Table of minimum direct gap, ionisation energy, electron affinity and surface energy for films that contain magnesium

Listed are 9 films that contain magnesium with their minimum direct gap, ionisation energy, electron affinity and surface energy, as calculated with PBEsol in Quantum ESPRESSO.

| crystal | crystal structure | film | minimum direct gap (eV) | ionisation energy (eV) | electron affinity (eV) | surface energy (J/m²) |
|---|---|---|---|---|---|---|
| MgTa2O6(001) | P4_2/mnm | 4.6 Å | 1.602 | 7.309 | 5.707 | 2.82 |
| MgSe(11-20) | wurtzite | 4.2 Å | 3.212 | 6.431 | 3.331 | 0.43 |
| MgZn3Cd2S6(10-10) | P31m | 17.6 Å | 2.061 | 6.118 | 4.057 | 0.38 |
| Mg3Zn2HgO6(100) | C2 | 4.9 Å | 1.651 | 5.769 | 4.325 | 1.15 |
| MgBeO2(11-20) | P3m1 | 4.5 Å | 3.365 | 5.491 | 2.131 | 0.93 |
| Mg2Be4P3N(010) | Cm | 3.5 Å | 2.437 | 5.382 | 3.018 | 0.64 |
| Mg2ZnO3(010) | Immm | 8.5 Å | 2.519 | 5.053 | 2.534 | 0.92 |
| CaMgC2N4(010) | C2/m | 8.6 Å | 3.157 | 4.683 | 1.620 | 0.60 |
| Mg2Si(111) | antifluorite | 11.0 Å | 1.300 | 3.372 | 2.893 | 0.67 |

In most cases the electron affinity is larger where the ionisation energy is higher. The tendency does not hold for MgSe(11-20) and Mg3Zn2HgO6(100): the ionisation energy of MgSe(11-20) is higher (6.431 eV against 5.769 eV), while its electron affinity is smaller (3.331 eV against 4.325 eV). The highest ionisation energy, 7.309 eV, belongs to MgTa2O6(001), the lowest, 3.372 eV, to Mg2Si(111).